For 6 crystals of space group P-62m that contain rhodium, we calculated formation energy and lattice parameter a with PBE as implemented in GPAW, and the results are collected below. The mean atomic mass in the table is not a calculated result: it follows directly from the chemical formula.

| crystal | mean atomic mass (u) | formation energy (eV/atom) | a (Å) |
|---|---|---|---|
| Co9Rh2Ir | 77 | 0.052 | 4.51 |
| Co9RhIr2 | 85 | 0.055 | 4.52 |
| Cu2PdRh3 | 90 | 0.097 | 4.65 |
| CuPd2Rh3 | 98 | 0.110 | 4.71 |
| HfRhSi | 103 | -1.019 | 6.52 |
| HfRhGe | 118 | -0.856 | 6.64 |

Looking at the lattice parameter a, HfRhGe sits at the top with 6.64 Å, while Co9Rh2Ir is at the bottom with 4.51 Å. If you order the table by mean atomic mass, the lattice parameter a comes out in the same order too, with no exceptions.